Exercise: birefringence and maximum zone-centre phonon frequency without LO shift for crystals that contain zirconium

The birefringence and maximum zone-centre phonon frequency without LO shift of 9 crystals that contain zirconium were calculated with r2SCAN. The program was the unnamed code. The results are in the table. The mean atomic mass needs no calculation of the crystal. The formula is enough.

| crystal | mean atomic mass (u) | birefringence, extraordinary less ordinary index | max. phonon at Γ, no LO shift (cm⁻¹) |
|---|---|---|---|
| ZrHf3O8 (P-42m) | 62.89 | -0.114 | 729.1 |
| Cs2ZrCl6 (Fm-3m) | 63.30 | 0.000 | 319.4 |
| ZrGeO4 (I4_1/a) | 37.98 | -0.058 | 794.0 |
| ZrO2 (P4_2/mnm) | 41.07 | 0.130 | 777.5 |
| PbZrO3 (R3m) | 69.28 | -0.054 | 559.3 |
| ZrPtSn (half-Heusler) | 135.00 | 0.000 | 191.1 |
| NaZr2BiO6 (R3) | 51.04 | -0.100 | 774.7 |
| ZrHfO4 (P-4m2) | 55.62 | -0.120 | 659.7 |
| Zr3HfO8 (P-42m) | 48.35 | -0.126 | 719.9 |

Of all the crystals, ZrO2 has the highest birefringence. It is 0.130. At the other end stands Zr3HfO8, with -0.126. The birefringence and the mean atomic mass show no clear relation in this table. The mean birefringence is -0.120 for the 3 crystals that contain hafnium. For the others it is -0.014.